In this exercise we work with 11 crystals that contain tantalum, whose minimum optical phonon frequency, maximum zone-centre phonon frequency without LO shift and mean nearest-neighbour distance were computed at the PET-OMat-S level in UPET 0.3.1. The mean atomic mass is not a calculated result: it follows directly from the formula.

```
crystal      structure  min. optical phonon at Γ (cm⁻¹)  max. phonon at Γ, no LO shift (cm⁻¹)  mean atomic mass (u)  mean nearest-neighbour distance (Å)
Ca2TaFeO6         I4/m                           -124.2                                   825                    41                                2.066
TaCo2O4           Imma                            -33.5                                   609                    52                                2.008
TaCrN2             P-6                            108.2                                   692                    65                                1.994
Ti3TaCo8           R3m                             33.8                                   362                    66                                2.478
TaNbMoC3          Imm2                             82.2                                   655                    68                                2.199
ZrTaMo2Si4        Pmm2                            -52.2                                   389                    72                                2.556
Ta2Co4Si3Ge       Amm2                             65.4                                   524                    75                                2.333
ZrTiTa2Si4        Pmmm                            -56.9                                   392                    77                                2.611
TaVGe           I4/mmm                             91.0                                   259                   102                                2.574
TiTaIrMo         F-43m                            153.6                                   242                   129                                2.743
Ta2CuRu           P4mm                            126.6                                   204                   132                                2.669
```

Next, set mean nearest-neighbour distance against mean atomic mass. On the whole, the crystals with a larger mean nearest-neighbour distance are those with a higher mean atomic mass. Against the tendency, Ca2TaFeO6 combines a larger mean nearest-neighbour distance than TaCrN2 (2.066 Å against 1.994 Å) with a mean atomic mass that is lower (41 u against 65 u). Of all entries, TiTaIrMo shows the largest mean nearest-neighbour distance (2.743 Å), while TaCrN2 shows the smallest (1.994 Å).

As usual, imaginary phonon frequencies appear in the table with a negative sign. Where one occurs, the structure is not stable in this form.